The table lists the minimum direct gap, electron affinity and ionisation energy of 12 films that contain strontium. All values were calculated with HSE06@PBE in GPAW. We took the structures from earlier relaxations with PBEsol.

```
crystal          crystal structure                     film  minimum direct gap (eV)  electron affinity (eV)  ionisation energy (eV)
SrWO4(001)                  I4_1/a                   11.8 Å                     6.25                   2.144                    8.40
SrCdF4(11-20)                 R-3m                    5.9 Å                     6.24                   2.226                    8.18
SrClF(11-20)              P6_3/mmc                    6.2 Å                     6.17                   1.183                    7.35
RbSrCO3F(11-20)                  –    8 Å, O at the surface                     5.24                   1.471                    6.70
SrHfO3(100)                 I4/mcm                    5.7 Å                     5.24                   1.416                    6.51
BaSrO4(100)                 Pmn2_1                    5.1 Å                     3.87                   0.837                    4.71
BaSrSn2S4(010)                   –  12 Å, Sr at the surface                     2.43                   2.048                    4.42
SrCd2As2(10-11)              P-3m1                    3.4 Å                     1.38                   2.859                    4.24
SrTe(110)                rock salt                    7.0 Å                     1.73                   2.491                    4.22
SrCaSn(010)                   Pnma                   10.3 Å                     0.55                   2.522                    3.08
BaSrNF(11-20)                  R3m                    7.7 Å                     1.54                   1.327                    2.83
BaSr2O3(10-10)               P-3m1                    6.4 Å                     1.78                   1.108                    2.61
```

The ionisation energy tends to be higher in crystals whose minimum direct gap is larger. The tendency does not hold for BaSr2O3(10-10) and SrCd2As2(10-11). Although the minimum direct gap of BaSr2O3(10-10) is larger (1.78 eV against 1.38 eV), its ionisation energy is lower (2.61 eV against 4.24 eV). At 6.25 eV, the minimum direct gap of SrWO4(001) is the largest in the set. The minimum direct gap of SrCaSn(010) is the smallest, at 0.55 eV. Crystals that contain fluorine (4 of them) have a mean minimum direct gap of 4.80 eV, compared with 2.90 eV for the others.